# Table of mean nearest-neighbour distance, elastic constant C13 and elastic constant C12 for crystals of three elements

For 14 crystals of three elements, the table gives the mean nearest-neighbour distance, elastic constant C13 and elastic constant C12 as calculated with PET-MAD-S 1.6 in UPET. The mean atomic mass is not a result of the calculations but follows directly from the formula.

| crystal | mean nearest-neighbour distance (Å) | mean atomic mass (u) | C13 (GPa) | C12 (GPa) |
|---|---|---|---|---|
| TaNbGe2 (P-6m2) | 2.548 | 105 | 31 | 101.21 |
| AlInP2 (P3m1) | 2.415 | 51 | 35 | 53.39 |
| Cd4TeS3 (P3m1) | 2.577 | 84 | 39 | 44.97 |
| MgPb3Se4 (R-3m) | 2.975 | 120 | 40 | 34.20 |
| ZnHg2N2 (I4/mmm) | 2.082 | 99 | 53 | 82.52 |
| ZrPdPb2 (P4/nmm) | 2.951 | 153 | 56 | 53.61 |
| NbGaS4 (R-3m) | 2.553 | 48 | 56 | 62.56 |
| AlCu2Ag (R-3m) | 2.525 | 65 | 62 | 88.32 |
| InCuAg2 (P3m1) | 2.790 | 99 | 63 | 67.03 |
| As3Se2S (P-3m1) | 2.722 | 69 | 64 | 51.66 |
| LuWAs3 (R-3c) | 2.572 | 117 | 71 | 173.75 |
| ZnRuP2 (R3m) | 2.262 | 57 | 77 | 107.38 |
| HfCuN2 (P3m1) | 1.993 | 68 | 130 | 131.92 |
| RuWN2 (P6_3/mmc) | 2.143 | 78 | 254 | 252.12 |

A larger mean nearest-neighbour distance is, for the most part, accompanied by a lower elastic constant C12. Compare LuWAs3 and ZnHg2N2: the first has the larger mean nearest-neighbour distance, 2.572 Å against 2.082 Å, but its elastic constant C12 is higher, 173.75 GPa against 82.52 GPa.